Results for crystals that contain molybdenum: bulk modulus, volume per atom and shear modulus

Calculations with PBEsol in the unnamed plane-wave code provided the bulk modulus, volume per atom and shear modulus of 12 crystals that contain molybdenum, which are listed in the table below.

```
crystal            bulk modulus (GPa)  volume per atom (Å³)  shear modulus (GPa)
ZrMoN2 (P312)                     306                  10.8                  168
Ta3Mo3C4N2 (P2)                   354                  10.5                  228
TaVMoP3 (P-6)                     212                  14.2                  135
Co2WMo (Cmmm)                     295                  12.6                  136
RuMo (P4/mmm)                     306                  14.3                  134
WMo2N3 (C2/m)                     392                   9.8                  244
Al10WMo (P312)                    130                  15.1                  102
TaW12Mo (P-1)                     313                  15.8                  149
TaRhWMo (F-43m)                   274                  15.5                   83
TaW2Mo2C5 (P-6m2)                 372                  10.4                  242
ZrMo2CN2 (P3m1)                   308                  10.6                  115
Al2PtMo (P4/mmm)                  194                  14.4                   66
```

Crystals with a larger volume per atom tend to have a lower shear modulus. The trend does not hold for TaW12Mo and ZrMo2CN2. Although the volume per atom of TaW12Mo is larger, at 15.8 Å³ compared with 10.6 Å³, its shear modulus is higher: 149 GPa against 115 GPa.

Whether each of these crystals can actually be made is not established by such calculations. Some are known only on paper.